## Calculated effective electron mass, bulk modulus and elastic constant C11 for crystals of space group R-3m

I calculated the effective electron mass, bulk modulus and elastic constant C11 of 7 crystals of space group R-3m with PBEsol. The program used was the unnamed code. The results are collected in the table.

| crystal | electron mass (mₑ) | bulk modulus (GPa) | C11 (GPa) |
|---|---|---|---|
| Sc3GaN4 | 0.33 | 216 | 424.0 |
| Cu3AgO2 | 0.83 | 87 | 110.0 |
| GaCuS2 | 0.30 | 77 | 102.8 |
| Mg2SeS | 0.31 | 71 | 135.6 |
| BaSrMn2F12 | 4.65 | 58 | 82.6 |
| BaHgS2 | 0.41 | 28 | 30.1 |
| Cs3K2AgSb2 | 0.19 | 15 | 30.1 |

The highest bulk modulus in the table belongs to Sc3GaN4 (216 GPa). The lowest bulk modulus belongs to Cs3K2AgSb2 (15 GPa). Most crystals with a higher elastic constant C11 also show a higher bulk modulus. This does not have to hold for every pair. Comparing Mg2SeS and Cu3AgO2 shows an exception. The elastic constant C11 is higher for Mg2SeS (135.6 GPa) than for Cu3AgO2 (110.0 GPa). The bulk modulus, however, is lower for Mg2SeS (71 GPa) than for Cu3AgO2 (87 GPa).